Calculated maximum gap near the Fermi level and change in volume per atom for aluminium-doped crystals

Listed here are 17 aluminium-doped crystals together with their maximum gap near the Fermi level and change in volume per atom. The values come from r2SCAN+D3(BJ) calculations run in the unnamed code.

| crystal | crystal structure | defect | max. gap near the Fermi level (eV) | change in volume (%) |
|---|---|---|---|---|
| Sb2AsS2 | C2/m | Al-doped, cell of 30 atoms | 0.321 | -0.63 |
| WMoTe2S2 | Cm | Al-doped, cell of 36 atoms | 0.353 | 0.41 |
| BeCdHgSe3 | P3m1 | Al-doped, cell of 24 atoms | 0.403 | 3.63 |
| Y3Sc4N7 | R3m | Al-doped, cell of 42 atoms | 0.426 | -2.09 |
| Cd3Cu2Sn3O8 | C2 | Al-doped, cell of 32 atoms | 0.801 | -0.81 |
| GaCd2AgTe4 | I-42m | Al-doped, cell of 32 atoms | 1.086 | 0.00 |
| Cd4Te3S | Pmm2 | Al-doped, cell of 32 atoms | 1.091 | -0.21 |
| HgO | Pnma | Al-doped, cell of 32 atoms | 1.133 | -2.87 |
| GaS | P6_3/mmc | Al-doped, cell of 32 atoms | 1.888 | 0.07 |
| GeS2 | Ibam | Al-doped, cell of 36 atoms | 2.128 | -0.56 |
| GaInO3 | P6_3/mmc | Al-doped, cell of 40 atoms | 2.356 | -2.28 |
| Ga2S3 | P6_1 | Al-doped, cell of 30 atoms | 2.429 | -0.06 |
| SiGeSn2O8 | Imm2 | Al-doped, cell of 48 atoms | 2.854 | -1.72 |
| SiS2 | Ibam | Al-doped, cell of 48 atoms | 3.045 | -0.01 |
| Mg3Zn2O5 | R-3m | Al-doped, cell of 70 atoms | 3.205 | 0.40 |
| Mg2SiGeN4 | P2_1 | Al-doped, cell of 32 atoms | 3.722 | 0.25 |
| Si3N4 | I-43d | Al-doped, cell of 56 atoms | 4.657 | 0.77 |

Among these crystals, Al-doped Si3N4 has the largest maximum gap near the Fermi level (4.657 eV) and Al-doped Sb2AsS2 the smallest (0.321 eV). Knowing the change in volume per atom of a crystal here says little about its maximum gap near the Fermi level. On average, the maximum gap near the Fermi level is 3.570 eV for the 4 crystals that contain silicon, and 1.355 eV for the rest.